The table lists the ionisation energy and band gap of 8 films that contain magnesium, calculated with PBEsol+D3(BJ) in SIESTA 5.4.2. Structures: relaxed with PBE before the calculations reported here.

| crystal | crystal structure | film | ionisation energy (eV) | band gap (eV) |
|---|---|---|---|---|
| MgPbO2(100) | P4/nmm | 8.0 Å | 4.259 | 0.31 |
| Mg2ZnO3(010) | Immm | 4.3 Å | 4.976 | 2.50 |
| MgSnAs2(110) | I-42d | 8.7 Å | 5.153 | 0.86 |
| MgZn3O4(11-20) | P3m1 | 4.9 Å | 5.759 | 2.01 |
| MgZn2CdO4(11-20) | P3m1 | 6.7 Å | 5.868 | 1.52 |
| MgZn3Se2S2(11-20) | P3m1 | 6.0 Å | 6.037 | 2.65 |
| Mg2SeS(11-20) | R3m | 4.1 Å | 6.077 | 2.97 |
| MgBe3O4(010) | Cm | 5.7 Å | 6.153 | 4.40 |

As a tendency, the ionisation energy is higher where the band gap is larger. An exception: Mg2ZnO3(010) has a larger band gap than MgZn2CdO4(11-20) (2.50 eV against 1.52 eV), and still its ionisation energy of 4.976 eV is lower than that of MgZn2CdO4(11-20), 5.868 eV.